### Table of films with (010) faces with surface energy, work function, density of states near the Fermi level and mean nearest-neighbour distance

What follows is a table of 13 films with (010) faces. The surface energy, work function, density of states near the Fermi level and mean nearest-neighbour distance in it were calculated at the PBEsol level with the unnamed plane-wave code.

```
crystal        crystal structure    film  surface energy (J/m²)  work function (eV)  DOS within 0.2 eV of the Fermi level (states/eV per atom)  mean nearest-neighbour distance (Å)
Sr2LiGe3(010)               Pnnm  11.7 Å                    0.4                2.50                                                       0.20                                2.782
MgSi(010)                    P-1   5.8 Å                    0.8                3.29                                                       0.31                                2.555
LiNb2O5(010)                Pmmn  12.1 Å                    0.8                3.39                                                       0.22                                1.903
VCrAs2(010)               Pmc2_1  18.5 Å                    2.4                3.44                                                       0.73                                2.369
Hf2Ta3C5(010)               Immm   9.0 Å                    1.8                3.65                                                       0.22                                2.166
TaNbC2(010)                 R-3m   4.7 Å                    3.6                4.16                                                       0.59                                2.161
Nb2WCN2(010)                Amm2   7.3 Å                    3.2                4.21                                                       0.49                                2.121
Co2CuAg(010)                  Cm   5.2 Å                    1.9                4.44                                                       1.01                                2.360
W3Si5Ge(010)                Fmm2  13.7 Å                    2.6                4.44                                                       0.47                                2.542
TiPdSi2(010)              Pmc2_1   9.5 Å                    1.6                4.71                                                       0.55                                2.413
NiPtSi2(010)              Pmc2_1  17.4 Å                    2.3                4.76                                                       0.42                                2.315
WMo(010)                    Imma   6.7 Å                    3.4                4.83                                                       0.95                                2.658
NiCu2Pt(010)                C2/m   5.3 Å                    2.3                4.92                                                       1.35                                2.453
```

Work function and density of states near the Fermi level broadly move in the same direction in this set: a larger work function tends to come with a higher density of states near the Fermi level. For NiPtSi2(010) and VCrAs2(010), the work function is 4.76 eV and 3.44 eV, and the density of states near the Fermi level is 0.42 states/eV per atom and 0.73 states/eV per atom. Here the crystal with the larger work function has the lower density of states near the Fermi level, against the tendency.

A further case is W3Si5Ge(010) against TaNbC2(010). With 4.44 eV against 4.16 eV, W3Si5Ge(010) has the larger work function, but its density of states near the Fermi level is lower: 0.47 states/eV per atom against 0.59 states/eV per atom. Compare LiNb2O5(010) and VCrAs2(010). Their work function is almost equal, 3.39 eV and 3.44 eV, while the density of states near the Fermi level is 0.22 states/eV per atom for LiNb2O5(010) and 0.73 states/eV per atom for VCrAs2(010).